The following table presents the lattice parameter b and density of states near the Fermi level of 7 crystals of space group Pmmm that contain silicon, as calculated with PBE using the unnamed code.

\begin{tabular}{lrr}
\hline
crystal & b (Å) & DOS within 0.2 eV of the Fermi level (states/eV per atom) \\
\hline
Zr2HfNbSi4 & 4.79 & 0.496 \\
Hf2TiNbSi4 & 4.64 & 0.572 \\
HfTi2MoSi4 & 4.50 & 0.606 \\
Ti3VSi2Ge2 & 4.47 & 0.678 \\
VCoSi2 & 3.74 & 0.886 \\
NbCoSi2 & 3.73 & 0.761 \\
TaCoSi2 & 3.69 & 0.733 \\
\hline
\end{tabular}

The density of states near the Fermi level ranges from 0.496 states/eV per atom for Zr2HfNbSi4 to 0.886 states/eV per atom for VCoSi2. The table shows a tendency for the density of states near the Fermi level to decrease as the lattice parameter b increases, such that crystals with a larger lattice parameter b mostly have a lower density of states near the Fermi level.

One deviation concerns VCoSi2 and TaCoSi2. The lattice parameter b is larger for VCoSi2, at 3.74 Å against 3.69 Å, but the density of states near the Fermi level of VCoSi2, 0.886 states/eV per atom, is higher than that of TaCoSi2, 0.733 states/eV per atom. A comparison of averages gives a mean density of states near the Fermi level of 0.558 states/eV per atom for the 3 crystals that contain hafnium, against 0.764 states/eV per atom for all other entries. In the series VCoSi2 0.886 states/eV per atom, NbCoSi2 0.761 states/eV per atom, TaCoSi2 0.733 states/eV per atom, a single element is replaced by the next one down its group of the periodic table, and the density of states near the Fermi level falls at each step.